Crystals of space group P2/m: Young's modulus and volume per atom

Calculations with PBE in the unnamed plane-wave code were carried out for 13 crystals of space group P2/m. The table gives the resulting Young's modulus and volume per atom.

```
crystal	Young's modulus (GPa)	volume per atom (Å³)
Si3SnO8	377.6	9.09
Cd4Te2SeS	59.9	25.40
Mg3CdO4	207.7	10.74
Mg3ZnO4	245.1	9.76
Zr3GeO8	244.0	12.26
HfW3O8	289.5	11.75
Y4As3F3	60.6	23.54
NbW3O8	347.9	11.43
Sn4Te2SeS	69.2	29.49
Ca3Mg3N4	102.2	16.16
NaLiSn4As4	37.6	25.62
Mg3HgO4	149.3	11.15
Zr2HfN3	372.8	12.01
```

A higher Young's modulus generally goes together with a smaller volume per atom in this table. The tendency does not hold for Zr2HfN3 and Mg3CdO4. Although the Young's modulus of Zr2HfN3 is higher (372.8 GPa, compared with 207.7 GPa), its volume per atom of 12.01 Å³ is larger than the 10.74 Å³ of Mg3CdO4. Si3SnO8 shows the highest Young's modulus, 377.6 GPa, whereas NaLiSn4As4 shows the lowest, 37.6 GPa.